# Distance to the site's neighbours and change in volume per atom computed for a set of point defects in crystals that contain sulfur

The table lists distance to the site's neighbours and change in volume per atom for 8 point defects in crystals that contain sulfur, calculated with CHGNet 0.3.0+D3(BJ) in the chgnet package.

| crystal | crystal structure | defect | mean distance to neighbours (Å) | change in volume (%) |
|---|---|---|---|---|
| WMoS4 | P-6m2 | 2.78% Cl | 2.4878 | 0.235 |
| CdS | wurtzite | 25% Sb | 2.7423 | -1.610 |
| Cu2HgGeS4 | I-42m | Ni-doped, cell of 32 atoms | 2.2031 | -0.621 |
| Mo4Se5S3 | Cm | 10% P | 2.4228 | -0.787 |
| SnSeS | P3m1 | 25% Nb | 2.5642 | -3.595 |
| WMoSeS3 | P3m1 | Cl-doped, cell of 36 atoms | 2.4947 | 0.262 |
| Cd3HgSeS3 | P3m1 | Sb-doped, cell of 32 atoms | 2.6612 | 1.004 |
| MoSeS | P-3m1 | Te-doped, cell of 36 atoms | 2.6964 | 0.784 |

In change in volume per atom, the table spans from SnSeS with 25% Nb, at -3.595 %, up to Sb-doped Cd3HgSeS3, at 1.004 %. Sorting the crystals by distance to the site's neighbours does not bring any clear order into their changes in volume per atom. Of the crystals in the table, 4 contain molybdenum. Their mean change in volume per atom is 0.123 %, against -1.206 % for the others.